# Overview of the calculated distance to the site's neighbours and gap between filled and empty levels of point defects in crystals that contain tantalum

For 8 point defects in crystals that contain tantalum, the distance to the site's neighbours and gap between filled and empty levels were calculated with PBEsol. The calculations were performed with GPAW, and the results are collected in the table.

| crystal | crystal structure | defect | mean distance to neighbours (Å) | gap between filled and empty levels (eV) |
|---|---|---|---|---|
| Ta2O5 | Pbam | Nb-doped, cell of 28 atoms | 1.916 | 2.847 |
| Ta3NbO10 | Cm | 10% N | 1.931 | 0.808 |
| ScTaO4 | Pc | 12.5% N | 2.195 | 0.042 |
| YTaO4 | P2/c | 25% Hf | 2.204 | 0.029 |
| TaNb3AsP3 | C2 | 16.7% Se | 2.610 | 0.000 |
| TaCu3S4 | P-43m | 8.33% Zn | 2.394 | 0.000 |
| TaNbAs2 | Imm2 | 20% Ti, +0.5% biaxial strain in the (001) plane | 2.587 | 0.000 |
| TaNb5N6 | Pmm2 | O-doped, cell of 24 atoms | 2.233 | 0.000 |

The distances to the site's neighbours and gaps between filled and empty levels in the table are broadly anticorrelated: crystals with a larger distance to the site's neighbours mostly show a smaller gap between filled and empty levels. A similar distance to the site's neighbours does not imply a similar gap between filled and empty levels, as the comparison of Nb-doped Ta2O5 (1.916 Å, 2.847 eV) with Ta3NbO10 with 10% N (1.931 Å, 0.808 eV) shows. Among the crystals in the table, 4 contain oxygen. Their mean gap between filled and empty levels is 0.931 eV, while that of the others is 0.000 eV.